# Crystals of space group I-4 that contain oxygen compared by band gaps

We calculate the band gaps of 13 crystals of space group I-4 that contain oxygen. We use PBE0@PBE and run the calculations in GPAW. The table below shows the results. The geometries are those relaxed with PBE, not with the method used for the values. The mean atomic mass is not a calculated result. It follows from the formula alone.

| crystal | mean atomic mass (u) | band gap (eV) |
|---|---|---|
| SnCO4 | 32 | 5.10 |
| SnSiO4 | 35 | 5.69 |
| HfSnO4 | 60 | 6.22 |
| SrCaZrHfO6 | 49 | 6.52 |
| ZrHfGe2O8 | 45 | 6.55 |
| Ba2WMoO8 | 57 | 6.69 |
| ZrHfSiGeO8 | 42 | 6.87 |
| AlAsO4 | 28 | 6.98 |
| ZrHfSi2O8 | 38 | 7.14 |
| SiGeO4 | 27 | 7.31 |
| SiO2 | 20 | 8.22 |
| AlPO4 | 20 | 8.24 |
| AlNO4 | 17 | 8.56 |

As a rule, a higher mean atomic mass comes with a smaller band gap. The rule is a tendency, not a law. SnCO4 has a mean atomic mass of 32 u and a band gap of 5.10 eV. Ba2WMoO8 has a higher mean atomic mass, 57 u. Its band gap, 6.69 eV, is nonetheless larger. This pair goes against the trend. Replace one element by the next one down its group: AlNO4 8.56 eV, AlPO4 8.24 eV, AlAsO4 6.98 eV. The band gap decreases at each step. SnCO4 shows the smallest band gap, 5.10 eV. AlNO4 shows the largest, 8.56 eV. These results say nothing about whether each crystal can be made. Some of the crystals exist only on paper.